# Table of shear modulus, transverse speed of sound and bulk modulus: crystals of space group R3m that contain antimony

Below are the shear modulus, transverse speed of sound and bulk modulus of 12 crystals of space group R3m that contain antimony, as calculated using PBEsol in the unnamed plane-wave code.

| crystal | shear modulus (GPa) | transverse speed of sound (km/s) | bulk modulus (GPa) |
|---|---|---|---|
| Al5SbAs3P | 38 | 3.2 | 69.6 |
| Al7Sb3As4 | 34 | 2.9 | 62.3 |
| Ga5Sb3P2 | 36 | 2.7 | 60.4 |
| GaIn3SbP3 | 30 | 2.5 | 61.3 |
| GaInSbAs | 28 | 2.3 | 53.5 |
| In5SbAsP3 | 26 | 2.3 | 57.7 |
| In4SbP3 | 24 | 2.2 | 58.1 |
| AlIn4Sb5 | 22 | 2.0 | 44.4 |
| In5Sb4As | 21 | 1.9 | 44.8 |
| BiSb7 | 25 | 1.9 | 42.6 |
| GaHgSbTe | 21 | 1.7 | 45.9 |
| LaSbO3 | 14 | 1.7 | 50.8 |

The highest bulk modulus belongs to Al5SbAs3P (69.6 GPa) and the lowest to BiSb7 (42.6 GPa). The data suggest that the bulk modulus is generally higher for crystals with a higher transverse speed of sound.

This does not hold for every pair. AlIn4Sb5 has the higher transverse speed of sound (2.0 km/s against 1.7 km/s for LaSbO3), yet its bulk modulus is lower: 44.4 GPa against 50.8 GPa. BiSb7 and GaHgSbTe should be flagged as well. In spite of the higher transverse speed of sound of BiSb7 (1.9 km/s, compared with 1.7 km/s for GaHgSbTe), the bulk modulus of BiSb7 is lower, at 42.6 GPa against 45.9 GPa. For the 5 entries that contain phosphorus, the mean bulk modulus is 61.4 GPa. The remaining entries have a mean of 49.2 GPa.